**Bulk modulus, elastic constant C44 and transverse speed of sound for a set of crystals of space group P-6m2**

The table below lists the bulk modulus, elastic constant C44 and transverse speed of sound of 11 crystals of space group P-6m2, calculated with LDA in VASP 6.6.1.

| crystal | bulk modulus (GPa) | C44 (GPa) | transverse speed of sound (km/s) |
|---|---|---|---|
| CsBa2PCl2 | 29.73 | 15.09 | 1.80 |
| CsBa2PBr2 | 28.04 | 16.08 | 1.69 |
| CsBa2PI2 | 25.69 | 16.36 | 1.61 |
| SiSn | 64.20 | 27.90 | 2.80 |
| Y4As2S3 | 73.35 | 30.79 | 2.68 |
| Y4AsPS3 | 75.22 | 30.79 | 2.78 |
| SiGe | 84.61 | 44.32 | 3.79 |
| NaVSeS | 79.85 | 44.68 | 3.35 |
| Cr3Ge2 | 208.99 | 56.36 | 3.04 |
| Sc2AlGaO6 | 216.24 | 123.26 | 4.69 |
| HfNbN2 | 327.28 | 164.36 | 4.01 |

The highest bulk modulus in the table belongs to HfNbN2, at 327.28 GPa, while the lowest is that of CsBa2PI2, at 25.69 GPa. A tendency can be observed for the elastic constant C44 to be higher in crystals whose bulk modulus is higher, though not without exceptions. Compared with CsBa2PI2, CsBa2PCl2 has the higher bulk modulus (29.73 GPa against 25.69 GPa) and nevertheless the lower elastic constant C44 (15.09 GPa against 16.36 GPa), contrary to the tendency. The 3 crystals that contain barium have a mean bulk modulus of 27.82 GPa, against 141.22 GPa for the remaining crystals. Replacing one element by the next member of its group, as in CsBa2PCl2 29.73 GPa, CsBa2PBr2 28.04 GPa, CsBa2PI2 25.69 GPa, lowers the bulk modulus at each step.